Calculations with PBE in VASP have given us the electron affinity, band gap and ionisation energy of 6 films that contain calcium, which are set out in the table below.

```json
[
  {"crystal": "CaF2(010)", "crystal structure": "Pmc2_1", "film": "4.2 Å", "electron affinity (eV)": 2.60, "band gap (eV)": 6.022, "ionisation energy (eV)": 8.62},
  {"crystal": "Ca2ClF3(11-20)", "crystal structure": "R3m", "film": "3.9 Å", "electron affinity (eV)": 1.77, "band gap (eV)": 5.291, "ionisation energy (eV)": 7.06},
  {"crystal": "CaCdF4(101)", "crystal structure": "P4/mmm", "film": "9.5 Å", "electron affinity (eV)": 3.84, "band gap (eV)": 4.150, "ionisation energy (eV)": 7.99},
  {"crystal": "CaMgZnO3(001)", "crystal structure": "–", "film": "9 Å, Ca at the surface", "electron affinity (eV)": 1.54, "band gap (eV)": 1.342, "ionisation energy (eV)": 2.89},
  {"crystal": "CaMgGe(110)", "crystal structure": "half-Heusler", "film": "19.2 Å", "electron affinity (eV)": 3.02, "band gap (eV)": 0.639, "ionisation energy (eV)": 3.66},
  {"crystal": "SrCa2BiP(110)", "crystal structure": "–", "film": "9 Å, Bi at the surface", "electron affinity (eV)": 3.39, "band gap (eV)": 0.178, "ionisation energy (eV)": 3.57}
]
```

In most cases, the crystals whose ionisation energy is higher are also those whose band gap is larger. Against this trend, CaCdF4(101) combines a higher ionisation energy than Ca2ClF3(11-20) (7.99 eV versus 7.06 eV) with a band gap that is smaller (4.150 eV versus 5.291 eV). The 3 crystals that contain fluorine have a mean band gap of 5.154 eV, against 0.720 eV for the remaining ones.